VASP calculations at the PBEsol level gave the formation energy, mean nearest-neighbour distance and effective hole mass of the 6 crystals of space group P4/mmm listed here.

| crystal | formation energy (eV/atom) | mean nearest-neighbour distance (Å) | hole mass (mₑ) |
|---|---|---|---|
| CsKSn2Cl6 | −1.4326 | 2.9650 | 0.06 |
| HfTiSn2O6 | −2.4076 | 2.1259 | 0.33 |
| CsNaPb2I6 | −0.9946 | 3.3654 | 0.12 |
| LiTlI2 | −0.9055 | 3.4064 | 0.49 |
| LuYSc2O6 | −3.1072 | 2.1410 | 0.63 |
| LaTa2AgO7 | −2.5928 | 2.0972 | 1.02 |

The highest formation energy belongs to LiTlI2, the lowest to LuYSc2O6. Where the mean nearest-neighbour distance is larger, the formation energy is mostly higher as well. One exception: LuYSc2O6 has a larger mean nearest-neighbour distance than HfTiSn2O6 (2.1410 Å against 2.1259 Å), while its formation energy is lower (−3.1072 eV/atom against −2.4076 eV/atom). Mean formation energy: −2.7025 eV/atom for the 3 crystals that contain oxygen, −1.1109 eV/atom for the rest. These results do not establish that each crystal can be made, and some of them exist only on paper.